Calculations with PET-MAD-S 1.6 in UPET 0.3.1 gave the longitudinal speed of sound, shear modulus and transverse speed of sound listed here. The table holds 18 crystals that contain mercury.

| crystal | longitudinal speed of sound (km/s) | shear modulus (GPa) | transverse speed of sound (km/s) |
|---|---|---|---|
| SrCa3Hg2Sn2 (P-4m2) | 3.8 | 35.3 | 2.415 |
| Be3CdHgSe5 (Imm2) | 4.3 | 32.2 | 2.379 |
| Mg5HgTe3S3 (P3m1) | 4.1 | 16.2 | 2.038 |
| MgHgS2 (P-4m2) | 4.0 | 16.6 | 1.834 |
| ZnHgS2 (P3m1) | 3.8 | 20.3 | 1.825 |
| HgSnTeS (P4/mmm) | 3.3 | 21.7 | 1.717 |
| HgZnTe2 (R3m) | 3.1 | 17.5 | 1.607 |
| K4HgAsP (R3m) | 3.0 | 7.3 | 1.565 |
| Mg3Hg3Te4Se2 (P3m1) | 3.2 | 13.6 | 1.535 |
| Mg2Hg3Te4Se (Imm2) | 3.0 | 12.4 | 1.424 |
| CdHg2S3 (P3m1) | 3.3 | 12.3 | 1.372 |
| Hg4SeS3 (Pmm2) | 3.0 | 12.6 | 1.295 |
| Hg5SeS4 (R3m) | 3.0 | 12.4 | 1.290 |
| SrHg2 (P6/mmm) | 2.4 | 15.0 | 1.260 |
| Hg3Te2Se (Imm2) | 2.7 | 11.7 | 1.229 |
| LiHg (CsCl type) | 2.3 | 12.8 | 1.152 |
| La3CdHg2 (P-3m1) | 2.7 | 10.0 | 1.074 |
| HgPbBi2 (P3m1) | 2.2 | 6.6 | 0.879 |

The highest shear modulus in the table belongs to SrCa3Hg2Sn2. The lowest belongs to HgPbBi2. Transverse speed of sound and shear modulus tend to go together. Where the transverse speed of sound is higher, the shear modulus is usually higher too. The tendency does not hold for K4HgAsP and LiHg. The transverse speed of sound is 1.565 km/s for K4HgAsP and 1.152 km/s for LiHg. The shear modulus is 7.3 GPa for K4HgAsP and 12.8 GPa for LiHg, so lower for K4HgAsP.

A caveat: calculations of this kind cannot tell us if every crystal here can be made. Some are known only on paper.